The table lists 15 crystals of three elements together with their elastic constant C11 and shear modulus, calculated with PET-OMat-S in UPET 0.3.1.

```
crystal    structure  C11 (GPa)  shear modulus (GPa)
SmNi2Si3      P6/mmm     217.73                   68
Ti2PI          P-6m2     156.66                   60
Fe3SeO6           R3     155.78                   52
Al2GaSb3       I-4m2      91.34                   29
LaCdGe         P-6m2     117.62                   37
HfNbN2        P4/mmm     418.09                  110
NiCuRu2          R3m     389.58                  100
Sc3GaC         Pm-3m     218.61                   83
Al2Si2O7       Fd-3m     568.06                   86
Al5Bi2Sb3        R3m      82.47                   26
CoPdSi         P-62m     271.01                   74
CoRu2Si6       P-3m1     197.88                   39
ZrW2N3         P-3m1     405.31                   81
CoNi3Si2       P-3m1     344.44                   64
MnGa4Ir3       Im-3m     221.07                   61
```

A higher shear modulus goes, as a rule, with a higher elastic constant C11. The tendency does not hold for Sc3GaC and CoNi3Si2. With a shear modulus of 83 GPa, Sc3GaC exceeds CoNi3Si2 (64 GPa), but the elastic constant C11 of Sc3GaC, 218.61 GPa, is lower than that of CoNi3Si2, 344.44 GPa. Another case of this kind concerns SmNi2Si3 and MnGa4Ir3. Although the shear modulus of SmNi2Si3 (68 GPa) is higher than that of MnGa4Ir3 (61 GPa), the elastic constant C11 of SmNi2Si3, 217.73 GPa, is lower than the 221.07 GPa found for MnGa4Ir3.